Mean nearest-neighbour distance and formation energy of crystals that contain germanium

To get a feel for how such data can be read, we start from a table of 9 crystals that contain germanium. Their mean nearest-neighbour distance and formation energy were calculated with HSE06 in the unnamed code. We should keep in mind that the mean atomic mass is fixed by the formula and is therefore not a calculated result.

\begin{tabular}{lrrrr}
\hline
crystal & structure & mean nearest-neighbour distance (Å) & formation energy (eV/atom) & mean atomic mass (u) \\
\hline
SrCaGe2O6 & P4/mmm & 2.0356 & -2.258 & 37 \\
CoGe2 & rutile & 2.2716 & 0.113 & 68 \\
CdGeAsP & I2\_12\_12\_1 & 2.4295 & -0.158 & 73 \\
Ru2SiGe & P2\_1 & 2.3979 & -0.647 & 76 \\
GeSe2 & P3\_121 & 2.3763 & -0.211 & 77 \\
Mn2CdReGe2 & Cccm & 2.6149 & 0.164 & 92 \\
GeSn2Te2Se2 & C2/m & 2.8687 & -0.171 & 103 \\
MnCd2Re5Ge4 & Cmmm & 2.6065 & 0.323 & 125 \\
Lu2GeTe & I-42d & 2.7972 & -0.713 & 138 \\
\hline
\end{tabular}

Reading down the column, we find that the mean nearest-neighbour distance is largest for GeSn2Te2Se2, at 2.8687 Å, and smallest for SrCaGe2O6, at 2.0356 Å. The mean nearest-neighbour distance and the mean atomic mass generally go up together here: where the mean nearest-neighbour distance is larger, the mean atomic mass is usually higher too. An exception can be found in CdGeAsP and GeSe2. With 2.4295 Å, CdGeAsP has a larger mean nearest-neighbour distance than GeSe2 with 2.3763 Å, yet its mean atomic mass (73 u) is lower than the mean atomic mass of GeSe2 (77 u).